For 12 crystals of two elements, the bulk modulus and longitudinal speed of sound were calculated with optB88-vdW, using VASP, and the results are collected in the table.

| crystal | structure | bulk modulus (GPa) | longitudinal speed of sound (km/s) |
|---|---|---|---|
| CuAu3 | Cu3Au type | 142.8 | 3.291 |
| LaBi | rock salt | 49.9 | 3.325 |
| InSb | zinc blende | 37.7 | 3.389 |
| YIn3 | Cu3Au type | 55.3 | 3.483 |
| ScBi | rock salt | 60.5 | 3.679 |
| InP | zinc blende | 59.9 | 4.671 |
| InMo3 | P4/mmm | 164.3 | 5.117 |
| HfB | rock salt | 174.1 | 5.147 |
| Fe3As | Pm-3n | 158.0 | 5.454 |
| MnRh | CsCl type | 186.6 | 5.567 |
| NbGe2 | I4/mmm | 135.3 | 5.948 |
| HfN | rock salt | 277.3 | 5.950 |

As a rule, where the bulk modulus is higher, the longitudinal speed of sound is higher too. Compare CuAu3 with YIn3: although CuAu3 has the higher bulk modulus, 142.8 GPa as opposed to 55.3 GPa, its longitudinal speed of sound (3.291 km/s) is lower than that of YIn3 (3.483 km/s). No crystal here exceeds HfN in longitudinal speed of sound, which reaches 5.950 km/s, and none falls below CuAu3, which comes to 3.291 km/s.